**Computed energy above the bulk, in-plane Young's modulus and effective electron mass for a set of single layers**

Using CP2K with LDA, I calculated the energy above the bulk, in-plane Young's modulus and effective electron mass of 10 single layers, and these are the values.

| crystal | energy above the bulk (J/m²) | in-plane Young's modulus (N/m) | electron mass (mₑ) |
|---|---|---|---|
| BN | 0.184 | 282.24 | 0.88 |
| MoSe2 | 0.235 | 116.60 | 0.53 |
| GaS | 0.171 | 90.30 | 0.50 |
| CdI2 | 0.123 | 28.18 | 0.42 |
| GaTe | 0.151 | 63.97 | 0.26 |
| GaInS2 | 0.179 | 72.33 | 0.21 |
| InSe | 0.168 | 54.02 | 0.17 |
| GaInSe2 | 0.157 | 63.28 | 0.15 |
| Ga2TeSe | 0.165 | 68.68 | 0.15 |
| GaSe | 0.147 | 77.16 | 0.14 |

Crystals with a higher energy above the bulk mostly have a higher in-plane Young's modulus as well. An exception to this tendency: InSe has an energy above the bulk of 0.168 J/m², above the 0.147 J/m² of GaSe, but its in-plane Young's modulus (54.02 N/m) is lower than that of GaSe (77.16 N/m). The highest energy above the bulk I found is that of MoSe2 (0.235 J/m²). The lowest energy above the bulk is that of CdI2 (0.123 J/m²).